Calculated values, PET-MAD-S 1.6 in UPET: Poisson's ratio and Young's modulus for 11 crystals of space group Cm that contain phosphorus, one row per crystal.

\begin{tabular}{lrr}
\hline
crystal & Poisson's ratio & Young's modulus (GPa) \\
\hline
Ag2SbPS6 & 0.2903 & 20.11 \\
Sc3GaP4 & 0.4026 & 42.01 \\
Al4Sb2AsP & 0.2583 & 87.84 \\
GaIn2AsP2 & 0.2728 & 88.31 \\
Al4SbAsP2 & 0.2601 & 96.03 \\
Al5SbAs3P & 0.2534 & 96.53 \\
Ga4SbAsP2 & 0.2410 & 100.85 \\
Al6GaAs6P & 0.2523 & 102.23 \\
AlGaInP3 & 0.2660 & 104.05 \\
Al3Ga2AsP4 & 0.2459 & 116.21 \\
B4SbAsP2 & 0.1663 & 281.72 \\
\hline
\end{tabular}

The Poisson's ratio and the Young's modulus tend to move in opposite directions in this table, although a few rows break the pattern. One exception is AlGaInP3: its Poisson's ratio is higher than that of Al5SbAs3P (0.2660 against 0.2534), yet its Young's modulus is higher (104.05 GPa against 96.53 GPa). Taking only the 8 crystals that contain arsenic, I get a mean Poisson's ratio of 0.2438. The others give 0.3196.